Calculated gap between filled and empty levels and maximum atomic spin moment of point defects in crystals that contain chromium

Calculations with PBE+U in VASP 6.6.1 yield the gap between filled and empty levels and maximum atomic spin moment of 7 point defects in crystals that contain chromium, which the table collects. All structures used here had first been relaxed with PBEsol.

\begin{tabular}{lrrrr}
\hline
crystal & crystal structure & defect & gap between filled and empty levels (eV) & max. spin moment of an atom (μB) \\
\hline
LiTiCrO4 & Imma & Li-on-Cr antisite, cell of 28 atoms & 0.9 & 2.9 \\
NaCrO2 & R-3m & S-doped, cell of 28 atoms & 2.7 & 3.0 \\
Cr2CdS4 & spinel & 25\% Co & 0.8 & 3.1 \\
CrBO3 & R-3c & Sn-doped, cell of 40 atoms & 0.0 & 3.2 \\
CrAgS2 & R3m & S vacancy (6-fold site), −2\% biaxial strain in the (0001) plane, cell of 27 atoms & 0.5 & 3.3 \\
NaCrS2 & R-3m & Cl-doped, −3\% biaxial strain in the (0001) plane, cell of 28 atoms & 0.0 & 3.4 \\
CrGeTe3 & – & 25\% Al, sheet & 0.6 & 3.6 \\
\hline
\end{tabular}

In most cases, where the maximum atomic spin moment is larger, the gap between filled and empty levels is smaller. The tendency does not hold for CrGeTe3 with 25% Al and Sn-doped CrBO3. Although CrGeTe3 with 25% Al has a larger maximum atomic spin moment (3.6 μB, compared with 3.2 μB), its gap between filled and empty levels is larger: 0.6 eV against 0.0 eV.